Point defects in crystals that contain boron, computed change in volume per atom and distance to the site's neighbours

For 8 point defects in crystals that contain boron, the change in volume per atom and distance to the site's neighbours were calculated in VASP with rev-vdW-DF2. The results are tabulated here.

| crystal | crystal structure | defect | change in volume (%) | mean distance to neighbours (Å) |
|---|---|---|---|---|
| BAs | P-6m2 | 5.56% Ge | -0.572 | 1.973 |
| BP | P6_3/mmc | Si-doped, cell of 36 atoms | -0.021 | 1.922 |
| Al2B3N5 | Cm | 20% C | 1.770 | 1.565 |
| BN | P-6m2 | 25% Be, +1% biaxial strain in the (0001) plane | -0.296 | 1.464 |
| BPS4 | I222 | 16.7% Ge, +2.4% biaxial strain in the (001) plane | 0.207 | 2.228 |
| AlB3N4 | Pm | Hg-doped, cell of 32 atoms | 5.268 | 2.194 |
| InB5N6 | Cm | 5.56% C | 1.179 | 1.578 |
| GaBSbN | R3m | Si-doped, cell of 28 atoms | 4.060 | 1.769 |

The largest change in volume per atom belongs to Hg-doped AlB3N4, at 5.268 %. The smallest change in volume per atom belongs to BAs with 5.56% Ge, at -0.572 %. No clear relation between the distance to the site's neighbours and the change in volume per atom is seen in this table. Averaged over the 5 crystals that contain nitrogen, the change in volume per atom is 2.396 %. Averaged over the others, it is -0.129 %.